## Results for point defects in crystals that contain oxygen: distance to the site's neighbours and change in volume per atom

The following values are calculated, not measured: distance to the site's neighbours and change in volume per atom for 15 point defects in crystals that contain oxygen, obtained with PBEsol in VASP.

```
crystal    crystal structure                      defect  mean distance to neighbours (Å)  change in volume (%)
SrWO4                 I4_1/a  Mo-doped, cell of 24 atoms                            1.778                 -0.11
ReO3               ReO3 type   V-doped, cell of 32 atoms                            1.882                 -1.04
ReW2O9                 P-3m1                    16.7% Ta                            1.958                  0.87
LiTaO3                  Cmcm   F-doped, cell of 30 atoms                            2.061                  0.20
CsSbO3      cubic perovskite                      25% Sn                            2.135                  1.01
HfSnO4                I4_1md                     12.5% N                            2.137                  2.06
ScFeBi2O6                 R3  Sn-doped, cell of 30 atoms                            2.140                 -1.24
CdO              zinc blende                     6.25% Y                            2.142                  0.60
HfO2                P2_12_12                     6.25% N                            2.163                  0.65
Ag2O               CdI2 type  Cd-doped, cell of 27 atoms                            2.244                  0.78
ZrHfO4                 P-4m2                     12.5% Y                            2.246                  1.09
Li7NbO6                   R3  Pb-doped, cell of 28 atoms                            2.331                  9.25
TaWO4                   Cmmm                    6.25% Br                            2.444                  5.06
Ca3GeO                 Pm-3m   P-doped, cell of 40 atoms                            2.530                  5.41
Zn2CdO3                   R3  Cl-doped, cell of 24 atoms                            2.560                  6.38
```

The largest distance to the site's neighbours in the table belongs to Cl-doped Zn2CdO3 (2.560 Å), and the smallest to Mo-doped SrWO4 (1.778 Å). On the whole, the change in volume per atom follows the distance to the site's neighbours: where the distance to the site's neighbours is larger, the change in volume per atom is usually larger too. Compare Sn-doped ScFeBi2O6 with ReW2O9 with 16.7% Ta. The distance to the site's neighbours is 2.140 Å for Sn-doped ScFeBi2O6 and 1.958 Å for ReW2O9 with 16.7% Ta, so it is larger for Sn-doped ScFeBi2O6, yet the change in volume per atom of Sn-doped ScFeBi2O6, -1.24 %, is smaller than the 0.87 % of ReW2O9 with 16.7% Ta. Likewise, Cd-doped Ag2O has a larger distance to the site's neighbours than HfSnO4 with 12.5% N (2.244 Å compared with 2.137 Å), while the change in volume per atom of Cd-doped Ag2O, 0.78 %, is smaller than the 2.06 % found for HfSnO4 with 12.5% N.